## Crystals that contain copper: elastic constant C33, elastic constant C11 and basal-plane thermal expansion coefficient at 300 K

For 15 crystals that contain copper, the elastic constant C33, elastic constant C11 and basal-plane thermal expansion coefficient at 300 K were calculated with PET-OMAD-S in UPET. The values are given below.

| crystal | C33 (GPa) | C11 (GPa) | basal-plane thermal expansion coefficient at 300 K (×10⁻⁶/K) |
|---|---|---|---|
| YCuO2 (R-3m) | 285 | 195.43 | −1.87 |
| CuW (P4/nmm) | 343 | 285.63 | 6.23 |
| AlCuO2 (R-3m) | 571 | 293.45 | 10.58 |
| GaCuO2 (R-3m) | 487 | 234.81 | 10.87 |
| GaCuO2 (P6_3/mmc) | 487 | 234.59 | 11.20 |
| AlCuAg (P3m1) | 208 | 173.83 | 11.73 |
| Al2CuPt (P-6m2) | 245 | 159.21 | 12.17 |
| NiCu (R-3m) | 334 | 327.37 | 12.34 |
| NiCu3 (P-6m2) | 302 | 261.88 | 12.81 |
| SrCu2Se2 (I4/mmm) | 112 | 117.05 | 23.35 |
| TiAlCu (P3m1) | 221 | 167.95 | 25.12 |
| CuBr (wurtzite) | 82 | 66.23 | 29.79 |
| Al3Cu (P4/mmm) | 146 | 144.88 | 33.19 |
| BaCu2Se2 (I4/mmm) | 91 | 107.03 | 46.34 |
| K3Cu3P2 (R-3m) | 54 | 46.32 | 54.89 |

Of all entries, the basal-plane thermal expansion coefficient at 300 K is largest for K3Cu3P2, at 54.89 ×10⁻⁶/K, and smallest for YCuO2, at -1.87 ×10⁻⁶/K. A larger basal-plane thermal expansion coefficient at 300 K tends to go with a lower elastic constant C33, though not in every case. An exception is GaCuO2 (P6_3/mmc): its basal-plane thermal expansion coefficient at 300 K is larger than that of YCuO2 (11.20 ×10⁻⁶/K against -1.87 ×10⁻⁶/K), yet its elastic constant C33 is higher (487 GPa against 285 GPa). Averaged over the 4 crystals that contain oxygen, the basal-plane thermal expansion coefficient at 300 K is 7.69 ×10⁻⁶/K. Over the remaining crystals it is 24.36 ×10⁻⁶/K.